## Screening of crystals of space group Im-3: elastic constant C11, lattice parameter a and longitudinal speed of sound

The table below lists the elastic constant C11, lattice parameter a and longitudinal speed of sound of 8 crystals of space group Im-3, calculated with PBEsol in the unnamed code.

| crystal | C11 (GPa) | a (Å) | longitudinal speed of sound (km/s) |
|---|---|---|---|
| IrP3 | 347.23 | 8.010 | 6.8 |
| FeSb3 | 188.18 | 9.045 | 4.5 |
| IrBi3 | 163.65 | 9.670 | 3.5 |
| PdSb3 | 132.88 | 9.425 | 4.0 |
| IrSb3 | 215.14 | 9.277 | 4.6 |
| RhSb3 | 193.53 | 9.248 | 4.7 |
| IrAs3 | 276.13 | 8.484 | 5.4 |
| CoSb3 | 204.98 | 8.986 | 4.8 |

With a longitudinal speed of sound of 6.8 km/s, IrP3 stands at the top of the set. IrBi3 stands at the bottom, with 3.5 km/s. On the whole, a larger lattice parameter a is accompanied by a lower longitudinal speed of sound. One departure from the trend concerns IrSb3 and FeSb3. With 9.277 Å against 9.045 Å, IrSb3 has the larger lattice parameter a, but its longitudinal speed of sound (4.6 km/s) is higher than that of FeSb3 (4.5 km/s). Along the series IrP3 6.8 km/s, IrAs3 5.4 km/s, IrSb3 4.6 km/s, IrBi3 3.5 km/s, in which one element moves down a group of the periodic table, the longitudinal speed of sound falls at each step.